Crystals of space group R3m that contain selenium: calculated band gaps

The table lists the band gaps of 6 crystals of space group R3m that contain selenium, which we calculate with PW91 in FLEUR. A relaxation with PBE provides the crystal structures for these calculations. The formula alone gives the mean atomic mass, so this column is not a calculated result.

| crystal | band gap (eV) | mean atomic mass (u) |
|---|---|---|
| SnPbTeSe | 0.3 | 133 |
| ZnPbTeSe | 0.3 | 120 |
| GeSe | 0.5 | 76 |
| MgPbTeSe | 0.6 | 110 |
| Zn2SeS | 1.3 | 60 |
| ZnBe3Se3S | 2.7 | 45 |

The mean band gap comes to 0.4 eV for the 3 crystals that contain lead and to 1.5 eV for the others. We see band gap and mean atomic mass move in opposite directions in most rows: a crystal with a larger band gap usually has a lower mean atomic mass. MgPbTeSe and GeSe go against this tendency: MgPbTeSe has the larger band gap (0.6 eV against 0.5 eV), yet its mean atomic mass is higher, 110 u against 76 u.